The table below lists the defect formation energy, outward shift of the neighbours and maximum atomic spin moment of 6 point defects in crystals that contain indium, all calculated with PBE in VASP.

```
crystal     crystal structure                                      defect  defect formation energy (eV)  mean outward shift of neighbours (Å)  max. spin moment of an atom (μB)
Al3Ga2InN6                 Cm  Al vacancy (site 1 of 3), cell of 35 atoms                           9.0                                   0.2                             0.439
Y2InN3                   Immm                 Y vacancy, cell of 29 atoms                           8.4                                   0.2                             0.212
AlInO3                    R32                In vacancy, cell of 39 atoms                           6.7                                   0.1                             0.393
AlIn5N6                  P3m1  In vacancy (site 1 of 5), cell of 35 atoms                           5.9                                   0.2                             0.492
AlIn2As3                I-4m2                In vacancy, cell of 29 atoms                           3.3                                  -0.3                             0.074
GdInN2                   R-3m         Gd-on-In antisite, cell of 28 atoms                          -3.4                                   0.0                             6.763
```

Of the crystals listed, the Al vacancy in Al3Ga2InN6 has the highest defect formation energy (9.0 eV) and the Gd-on-In antisite in GdInN2 the lowest (-3.4 eV). As a general trend, a crystal with a higher defect formation energy tends to have a larger outward shift of the neighbours too. Compare the In vacancy in AlInO3 with the In vacancy in AlIn5N6. The defect formation energy is 6.7 eV for the In vacancy in AlInO3 and 5.9 eV for the In vacancy in AlIn5N6, so the In vacancy in AlInO3 has the higher defect formation energy, but its outward shift of the neighbours is smaller: 0.1 Å against 0.2 Å.